For 8 crystals that contain hydrogen, I calculated band gap, density, shortest interatomic distance and volume per atom with PBEsol in the unnamed code, and the table collects them.

| crystal | band gap (eV) | density (g/cm³) | shortest distance (Å) | volume per atom (Å³) |
|---|---|---|---|---|
| RbH (rock salt) | 2.7 | 2.8 | 2.963 | 26.0 |
| BaH2 (P-3m1) | 0.0 | 5.5 | 2.264 | 14.0 |
| SrVHO2 (P4/mmm) | 0.0 | 5.3 | 1.819 | 10.8 |
| MgH2 (CdI2 type) | 3.3 | 1.4 | 1.956 | 10.2 |
| MgH2 (Pbcn) | 3.4 | 1.5 | 1.904 | 9.8 |
| Mg2FeH6 (Fm-3m) | 1.8 | 2.9 | 1.550 | 7.1 |
| TiH2 (I4/mmm) | 0.0 | 4.0 | 1.896 | 7.0 |
| FeHO2 (Pmn2_1) | 0.0 | 5.4 | 1.071 | 6.8 |

The 3 crystals that contain magnesium have a mean band gap of 2.8 eV, the others one of 0.5 eV. Mostly, the crystals with a higher density show a smaller band gap. Against the tendency, MgH2 (Pbcn) and MgH2 (CdI2 type) stand the other way round in band gap: MgH2 (Pbcn) has the higher density (1.5 g/cm³ vs. 1.4 g/cm³), but a band gap of 3.4 eV, which is larger than 3.3 eV.